A look at maximum atomic spin moment and gap between filled and empty levels in point defects in crystals that contain hydrogen

What follows are the calculated maximum atomic spin moment and gap between filled and empty levels of 7 point defects in crystals that contain hydrogen. The method was PBE, and the program was GPAW 26.7.0.

```
crystal,crystal structure,defect,max. spin moment of an atom (μB),gap between filled and empty levels (eV)
KH3F4,R-3c,"F vacancy (next to 1 H), cell of 31 atoms",0.26,4.52
NaH,I4/mmm,"H interstitial, +1% biaxial strain in the (001) plane, cell of 33 atoms",0.04,0.65
K2HCl,R-3m,"H vacancy, cell of 27 atoms",0.01,0.58
FeHO2,Pnma,"Fe vacancy, cell of 31 atoms",3.65,0.00
CuAsH2O4,Pna2_1,"H vacancy (site 2 of 2), cell of 31 atoms",0.24,0.00
CaHCl,P6_3/mmc,"Te-doped, cell of 24 atoms",0.25,0.00
BaTiH2Se2,Pmm2,"P-doped, cell of 24 atoms",0.22,0.00
```

Knowing the maximum atomic spin moment of a crystal here says little about its gap between filled and empty levels. The maximum atomic spin moment is largest for the Fe vacancy in FeHO2 (3.65 μB) and smallest for the H vacancy in K2HCl (0.01 μB).